The density, volume per atom and band gap reported here for 19 crystals that contain indium are calculated values. I obtained them with RPBE, as implemented in GPAW 26.7.0, and list them in the table.

```
crystal            density (g/cm³)  volume per atom (Å³)  band gap (eV)
Ga2InSbP2 (P3m1)               4.6                26.510           0.00
AlInSbAs (Pm)                  4.6                30.406           0.00
InBAs2 (P3m1)                  5.3                21.675           0.00
InP (rock salt)                5.6                21.696           0.00
InP (WC type)                  5.3                22.649           0.00
InAg2Au (P3m1)                10.8                20.189           0.00
In2O (Pn-3m)                   5.8                23.378           0.00
AlIn3N4 (P-43m)                6.0                14.811           0.37
InP2N3 (Cm)                    4.0                15.232           0.42
Ga2InN3 (Imm2)                 6.0                13.615           0.47
InP (wurtzite)                 4.5                27.088           0.50
Al2InSb3 (I-4m2)               4.5                32.832           0.52
Al5InSb6 (P3m1)                4.3                31.884           0.64
In2CdSe4 (I-42m)               4.9                31.793           0.88
In2Ge2O7 (Fd-3m)               6.6                11.186           0.95
Al5InP6 (P3m1)                 2.7                22.212           1.28
AlGaIn2O6 (P-6m2)              5.9                11.980           1.50
ScInN2 (R-3m)                  6.3                12.454           1.87
AlInO3 (R3c)                   5.8                10.843           2.28
```

I observe a general tendency for the density to be lower in crystals whose volume per atom is larger, with some exceptions. The trend breaks down for InAg2Au relative to AlInO3. Its volume per atom is larger, at 20.189 Å³ against 10.843 Å³, but its density is higher, at 10.8 g/cm³ against 5.8 g/cm³. The mean atomic mass of InAg2Au is 131.9 u, against 38.0 u for AlInO3. This difference is why InAg2Au is the denser crystal, even though its volume per atom is the larger one. In this set, the density is highest for InAg2Au and lowest for Al5InP6, at 10.8 g/cm³ and 2.7 g/cm³ respectively.